Antimony-doped crystals, calculated change in volume per atom and distance to the site's neighbours

Calculated values of change in volume per atom and distance to the site's neighbours for 10 antimony-doped crystals follow. Method: GFN1-xTB. Program: tblite.

```
crystal    crystal structure                      defect  change in volume (%)  mean distance to neighbours (Å)
Si4SnC5                I-4m2  Sb-doped, cell of 50 atoms                 0.231                           2.1029
Si3Ge3C2                 R3m  Sb-doped, cell of 32 atoms                 1.373                           2.4962
Al4As3P                 Pmm2  Sb-doped, cell of 32 atoms                 0.832                           2.5814
AlGaAsP                   Pm  Sb-doped, cell of 48 atoms                 0.880                           2.6225
GaAlAs2                  R3m  Sb-doped, cell of 28 atoms                 1.236                           2.6248
Si5Ge5SnC                 Pm  Sb-doped, cell of 24 atoms                 1.951                           2.6392
Si4Sn                   C2/m  Sb-doped, cell of 30 atoms                -0.517                           2.6482
Si3Ge2                  R-3m  Sb-doped, cell of 30 atoms                 0.706                           2.6669
Si3Ge5Sn2                R3m  Sb-doped, cell of 30 atoms                 0.893                           2.7004
Sn                  P6_3/mmc  Sb-doped, cell of 36 atoms                -0.139                           2.8159
```

Of these crystals, Sb-doped Si5Ge5SnC has the largest change in volume per atom, at 1.951 %, and Sb-doped Si4Sn the smallest change in volume per atom, at -0.517 %. The distance to the site's neighbours and the change in volume per atom show no clear relation in this table. For Sb-doped AlGaAsP the distance to the site's neighbours is 2.6225 Å and the change in volume per atom is 0.880 %. For Sb-doped Si5Ge5SnC they are 2.6392 Å and 1.951 %, so only the change in volume per atom differs clearly. The 4 crystals that contain germanium have a mean change in volume per atom of 1.231 %, the others one of 0.420 %.